## The maximum atomic spin moment and maximum gap near the Fermi level of point defects in crystals that contain aluminium

For 8 point defects in crystals that contain aluminium, the table gives the maximum atomic spin moment and maximum gap near the Fermi level. These are calculated values, obtained with PBE in Quantum ESPRESSO.

| crystal | crystal structure | defect | max. spin moment of an atom (μB) | max. gap near the Fermi level (eV) |
|---|---|---|---|---|
| AlSb | zinc blende | H interstitial, cell of 33 atoms | 0.05 | 0.53 |
| Al3InN4 | P-43m | Zn-doped, cell of 32 atoms | 0.12 | 2.32 |
| ScAlGa2O6 | R3 | Hg-doped, cell of 40 atoms | 0.13 | 2.52 |
| Zn2Al3GaO8 | R-3m | Zn-on-Al antisite, cell of 28 atoms | 0.14 | 2.78 |
| Al3InO6 | R3 | Hg-doped, cell of 40 atoms | 0.15 | 2.49 |
| Al4GaP5 | I-4 | Al vacancy, cell of 29 atoms | 0.28 | 1.23 |
| Al5GaN6 | P31m | 5.56% C | 0.33 | 2.81 |
| AlGaO3 | C2/m | 16.7% N | 0.51 | 1.96 |

In this table there is no clear relation between the maximum atomic spin moment and the maximum gap near the Fermi level. Taking only the 4 crystals that contain oxygen, the mean maximum gap near the Fermi level is 2.44 eV. The remaining crystals average 1.72 eV.